Computed density and volume per atom for crystals of four elements

In the following table, 15 crystals of four elements are compared by their density and volume per atom, as calculated with PBE in SIESTA. As a quantity determined by the formula, the mean atomic mass is not among the calculated results.

| crystal | density (g/cm³) | mean atomic mass (u) | volume per atom (Å³) |
|---|---|---|---|
| TaNbV2O10 (Pm) | 4.8 | 38 | 13.308 |
| ZrHfTi2O8 (C222) | 5.2 | 41 | 13.100 |
| TiNbAl4Ni2 (Pmm2) | 5.2 | 46 | 14.675 |
| AlGa2InP4 (C2) | 3.7 | 51 | 22.504 |
| La2YScO6 (P3m1) | 5.8 | 51 | 14.610 |
| Cd2FeAgO4 (P2/m) | 7.2 | 57 | 12.998 |
| AlCdAuO4 (R3m) | 7.3 | 57 | 12.967 |
| SrCaPBr (P4/mmm) | 3.5 | 60 | 28.689 |
| NiRuSiGe (Pm) | 7.8 | 65 | 13.808 |
| Sr3Zr2Te3S4 (I4mm) | 4.2 | 80 | 31.170 |
| ZrNiPt2Si4 (Pm) | 8.6 | 82 | 15.743 |
| La2Ga3Ir2Sb3 (Cm) | 8.7 | 124 | 23.630 |
| SrCaCu2Bi4 (P4mm) | 8.2 | 136 | 27.621 |
| Sr2AlCdBi4 (I-4m2) | 7.7 | 144 | 31.170 |
| BaSrBi3Sb3 (P-4m2) | 7.8 | 152 | 32.203 |

Crystals with a higher mean atomic mass generally have a larger volume per atom as well. Compared with AlGa2InP4, NiRuSiGe has a higher mean atomic mass (65 u versus 51 u) but a smaller volume per atom (13.808 Å³ versus 22.504 Å³), contrary to the general pattern. Separating the 5 crystals that contain strontium from the rest gives mean volume per atom values of 30.171 Å³ and 15.734 Å³ respectively. The largest volume per atom belongs to BaSrBi3Sb3 (32.203 Å³), the smallest to AlCdAuO4 (12.967 Å³).